Electron affinity and ionisation energy of films with (11-20) faces, as calculated

Each row is one of 9 films with (11-20) faces, and the columns give the electron affinity and ionisation energy. The numbers are calculated, using RPBE as implemented in VASP. These calculations use structures that were relaxed with a different method, PBE.

| crystal | crystal structure | film | electron affinity (eV) | ionisation energy (eV) |
|---|---|---|---|---|
| Rb2SnF6(11-20) | P-3m1 | 9.3 Å | 3.022 | 8.007 |
| MgZnSeS(11-20) | P3m1 | 8.1 Å | 3.323 | 6.022 |
| PbAs2O6(11-20) | P-31m | 5.0 Å | 3.383 | 6.683 |
| AlGa2N3(11-20) | P3m1 | 9.5 Å | 3.741 | 5.527 |
| Cd2TeSe(11-20) | P3m1 | 6.8 Å | 3.812 | 5.537 |
| ZrNbSiB(11-20) | R3m | 3.4 Å | 3.959 | 4.000 |
| GeTe(11-20) | R3m | 16.9 Å | 3.969 | 4.644 |
| InBP2(11-20) | R3m | 5.5 Å | 3.979 | 4.088 |
| SiGe2C(11-20) | P3m1 | 3.6 Å | 4.279 | 4.335 |

As a rough pattern, crystals with a larger electron affinity tend to have a lower ionisation energy, though not every pair follows it. SiGe2C(11-20) and ZrNbSiB(11-20) go against the trend. SiGe2C(11-20) has the larger electron affinity of the two (4.279 eV versus 3.959 eV), but its ionisation energy of 4.335 eV is higher than the 4.000 eV we get for ZrNbSiB(11-20).